This entry covers 12 crystals that contain titanium. Their mean nearest-neighbour distances were calculated with LDA, using the unnamed plane-wave code. The mean atomic mass is not a calculated result. It follows from the formula.

| crystal | structure | mean atomic mass (u) | mean nearest-neighbour distance (Å) |
|---|---|---|---|
| TiNbN2 | P4/mmm | 42.20 | 2.132 |
| TiTl4SnF12 | P-3m1 | 67.34 | 2.106 |
| TiNbVMoO8 | Cm | 34.64 | 1.867 |
| TiSnPbC | Pmm2 | 96.45 | 2.243 |
| Ti2CoCu | P2_1/m | 54.55 | 2.396 |
| Cs2TiI2BrCl3 | Cm | 83.75 | 2.716 |
| HfTi3N4 | Cmmm | 47.26 | 2.109 |
| ZrTiO4 | P-4m2 | 33.85 | 1.974 |
| TiPd | Pmma | 77.14 | 2.679 |
| TiFe3Ge8 | C222 | 66.37 | 2.480 |
| SrTiO3 | cubic perovskite | 36.70 | 2.087 |
| BaSrTi2O6 | P4/mmm | 41.67 | 2.097 |

The largest mean nearest-neighbour distance here is 2.716 Å, for Cs2TiI2BrCl3. The smallest is 1.867 Å, for TiNbVMoO8. A larger mean nearest-neighbour distance usually goes with a higher mean atomic mass here. This is a tendency, not a strict rule. TiNbN2 has a larger mean nearest-neighbour distance than TiTl4SnF12, at 2.132 Å against 2.106 Å. Yet its mean atomic mass is lower, at 42.20 u against 67.34 u. TiTl4SnF12 and SrTiO3 match closely in mean nearest-neighbour distance (2.106 Å, 2.087 Å). Their mean atomic mass values of 67.34 u and 36.70 u do not.